Computed minimum direct gap, electron affinity and ionisation energy of single layers

All values in the table below are results of calculations with PBE0@PBE in GPAW. They give the minimum direct gap, electron affinity and ionisation energy of 13 single layers. The structures used here are those obtained earlier by relaxation with r2SCAN.

| crystal | minimum direct gap (eV) | electron affinity (eV) | ionisation energy (eV) |
|---|---|---|---|
| Sb2Te3 | 1.67 | 3.758 | 5.4 |
| WSe2 | 2.65 | 3.025 | 5.7 |
| BaSb2Te4 | 2.29 | 4.130 | 6.0 |
| Ga3In3Te2Se4 | 2.64 | 3.519 | 6.4 |
| PtSnSe4 | 2.50 | 4.184 | 6.4 |
| BaIn2Te4 | 2.02 | 4.570 | 6.4 |
| BaBi2Te4 | 2.45 | 4.172 | 6.4 |
| Al3Se2S | 3.41 | 3.339 | 6.7 |
| GaS | 4.35 | 3.136 | 7.1 |
| PtSnS4 | 3.25 | 4.327 | 7.1 |
| PbI2 | 4.30 | 3.348 | 7.3 |
| PbBr2 | 4.79 | 3.647 | 8.0 |
| CdMoTeO6 | 5.55 | 3.894 | 9.3 |

The ionisation energy ranges from 5.4 eV for Sb2Te3 to 9.3 eV for CdMoTeO6. Crystals with a higher ionisation energy tend to have a larger minimum direct gap as well. Of BaIn2Te4 and WSe2, it is BaIn2Te4 that has the higher ionisation energy (6.4 eV, against 5.7 eV for WSe2). Its minimum direct gap, however, is smaller: 2.02 eV against 2.65 eV.